**Minimum direct gaps of crystals that contain sulfur**

For 6 crystals that contain sulfur, the minimum direct gaps listed here come from calculations with PBEsol, carried out in FLEUR MaX-R8.1. These calculations started from structures already relaxed with r2SCAN. The mean atomic mass does not come from the calculations at all but simply from the composition in the formula.

| crystal | mean atomic mass (u) | minimum direct gap (eV) |
|---|---|---|
| Zn2CdSe2S (P3m1) | 72.2 | 1.038 |
| ZnCd2S3 (P3m1) | 64.4 | 1.092 |
| Al3CuAs2S2 (P-4m2) | 44.8 | 1.132 |
| ZnS (zinc blende) | 48.7 | 2.012 |
| Ga2SiS (I-42d) | 49.9 | 1.337 |
| Cd2TeS (Cm) | 96.1 | 0.643 |

Cd2TeS has the smallest minimum direct gap in the table (0.643 eV), and ZnS the largest (2.012 eV). Broadly speaking, a larger minimum direct gap goes hand in hand with a lower mean atomic mass in this table. ZnS and Al3CuAs2S2 go against the tendency: ZnS has the larger minimum direct gap of the two (2.012 eV against 1.132 eV), while its mean atomic mass is higher (48.7 u against 44.8 u).